The mean nearest-neighbour distance and shear modulus given here for 10 crystals of space group C2/m came from PET-MAD-S 1.6 calculations run in UPET.

```
crystal,mean nearest-neighbour distance (Å),shear modulus (GPa)
Ta3Al2C5,2.1501,196.1
Zr5TiN6,2.2439,133.4
ScInN2,2.2620,118.6
ZrHf2SnS8,2.5575,28.1
La5SbN4,2.5579,39.4
Hf3As4,2.6449,62.8
CaAu2Sn2,2.8422,16.5
Pb5SeS4,2.9923,26.2
Sn6Te3Se2S,3.0371,22.9
Cs4LiAgBi2,3.3451,5.7
```

The mean nearest-neighbour distance was largest for Cs4LiAgBi2 and smallest for Ta3Al2C5, with values of 3.3451 Å and 2.1501 Å. In most pairs of crystals, the one with the larger mean nearest-neighbour distance had the lower shear modulus. Not every pair followed it. Hf3As4 had a larger mean nearest-neighbour distance than ZrHf2SnS8 (2.6449 Å against 2.5575 Å), but a shear modulus of 62.8 GPa, which was higher than the 28.1 GPa of ZrHf2SnS8.